Density of states near the Fermi level and work function of films that contain hafnium

Below are 17 films that contain hafnium, each with its density of states near the Fermi level and work function as calculated with r2SCAN in the unnamed code.

| crystal | crystal structure | film | DOS within 0.2 eV of the Fermi level (states/eV per atom) | work function (eV) |
|---|---|---|---|---|
| HfCo4Ge6(001) | I-42m | 8.5 Å | 0.50 | 5.1 |
| ZrHfN(100) | Cmmm | 11.2 Å | 0.60 | 3.6 |
| HfTiSi2(010) | – | 8 Å, Hf at the surface | 0.60 | 3.5 |
| Y4HfN5(110) | I4/m | 21.3 Å | 0.20 | 1.8 |
| ZrHfTi2Si4(100) | – | 10 Å, Hf at the surface | 0.53 | 3.7 |
| Hf2Si(100) | I4/mcm | 6.5 Å | 0.72 | 2.9 |
| Hf2TaSi2(100) | P4/mbm | 16.9 Å | 0.55 | 4.0 |
| HfB2(10-11) | P6/mmm | 14.9 Å | 0.17 | 4.3 |
| HfGaNi(10-10) | P-62m | 11.8 Å | 0.51 | 4.1 |
| HfP(11-20) | P6_3/mmc | 9.1 Å | 0.46 | 3.9 |
| HfNi2Si2(100) | I4/mmm | 5.6 Å | 0.69 | 4.7 |
| Hf4BiAsP2(11-20) | P-6m2 | 3.7 Å | 0.48 | 4.5 |
| Th3HfNi4(100) | – | 14 Å, Hf at the surface | 0.92 | 3.2 |
| Hf2Ge3Sn(100) | – | 8 Å, Sn at the surface | 0.56 | 4.5 |
| HfCd(110) | – | 9 Å, Cd at the surface | 0.75 | 3.8 |
| HfC(110) | rock salt | 4.9 Å | 0.42 | 3.7 |
| Hf4CuAuPt2(110) | – | 9 Å, Au at the surface | 0.69 | 4.1 |

The work function ranges from 1.8 eV for Y4HfN5(110) up to 5.1 eV for HfCo4Ge6(001). Sorting by density of states near the Fermi level does not bring the work function into any clear order.